### Formation energy and mean nearest-neighbour distance, computed for crystals of space group P2/m

For 7 crystals of space group P2/m, this entry gives formation energy and mean nearest-neighbour distance as obtained from PBEsol calculations in VASP.

```
crystal	formation energy (eV/atom)	mean nearest-neighbour distance (Å)
Sn3Pb5Se8	-0.50	2.989
In3SbAs2	-0.02	2.853
Ti3Nb2Ru5	-0.53	2.642
TaNb4Ru5	-0.26	2.627
La4Se3O3	-2.51	2.570
Zr6CN5	-1.82	2.277
Nb2O5	-2.75	1.919
```

A higher formation energy goes, on the whole, with a larger mean nearest-neighbour distance. In3SbAs2 runs against this tendency: its formation energy of -0.02 eV/atom is higher than that of Sn3Pb5Se8 (-0.50 eV/atom), yet its mean nearest-neighbour distance, 2.853 Å, is smaller than the 2.989 Å of Sn3Pb5Se8. Of the crystals listed, Sn3Pb5Se8 has the largest mean nearest-neighbour distance, 2.989 Å, and Nb2O5 the smallest, 1.919 Å.